For 7 crystals that contain tin, we calculated the Debye temperature, bulk modulus, Young's modulus and formation energy with SevenNet-l3i5, using SevenNet. The results are collected in the table below.

```
crystal            elastic Debye temperature (K)  bulk modulus (GPa)  Young's modulus (GPa)  formation energy (eV/atom)
Ag3AuSn4 (Cmce)                           124.59               62.99                  27.80                     −0.0316
V3Mn3Sn2 (Amm2)                           318.57              143.81                 116.21                     −0.0488
MoSnTe2S2 (Imm2)                          121.78               16.18                  17.06                     −0.3673
BaTiSnPbO6 (Ama2)                         290.83               49.43                  77.49                     −2.2173
MgTiSnO5 (Cmc2_1)                         523.53              141.78                 156.87                     −2.4134
Mg2Ti3SnO10 (Cm)                          571.47              150.27                 164.67                     −2.7014
ZrHf2SnO8 (Cm)                            349.14              171.93                 118.11                     −2.9941
```

The formation energy ranges from −2.9941 eV/atom for ZrHf2SnO8 to −0.0316 eV/atom for Ag3AuSn4. In general, the Debye temperature is lower where the formation energy is higher, with some exceptions.

Compared with MoSnTe2S2, Ag3AuSn4 has a higher formation energy (−0.0316 eV/atom versus −0.3673 eV/atom) but a Debye temperature that is higher (124.59 K versus 121.78 K), contrary to the general tendency. Averaged over the 4 crystals that contain oxygen, the formation energy is −2.5816 eV/atom. For the remaining crystals, the average is −0.1492 eV/atom.